### Table of lattice parameter a and band gap for crystals of space group P4/mmm that contain oxygen

Here are calculated lattice parameter a and band gap for 9 crystals of space group P4/mmm that contain oxygen. The calculations were done with RPBE in VASP 6.6.1. The mean atomic mass is not a calculated result. It follows from the formula.

| crystal | a (Å) | mean atomic mass (u) | band gap (eV) |
|---|---|---|---|
| LaLu2YO6 | 4.236 | 67.4 | 2.112 |
| SrFeCO2 | 4.109 | 37.5 | 0.000 |
| BaSrHf2O6 | 4.199 | 67.8 | 3.683 |
| HfTiSn2O6 | 4.093 | 56.0 | 1.207 |
| HfWO4 | 3.589 | 71.1 | 0.000 |
| OsTcO6 | 5.354 | 47.9 | 0.000 |
| LaYAl2O6 | 3.791 | 37.8 | 3.172 |
| BaCa2PbO | 5.105 | 88.1 | 0.000 |
| HfAl2PbO6 | 3.746 | 53.6 | 2.215 |

In this set, band gap and lattice parameter a do not seem to be related in any clear way. The 4 crystals that contain hafnium have a mean lattice parameter a of 3.907 Å. The others average 4.519 Å. Of all entries, OsTcO6 has the largest lattice parameter a, at 5.354 Å, and HfWO4 has the smallest, at 3.589 Å.

RPBE usually underestimates band gaps relative to measurement.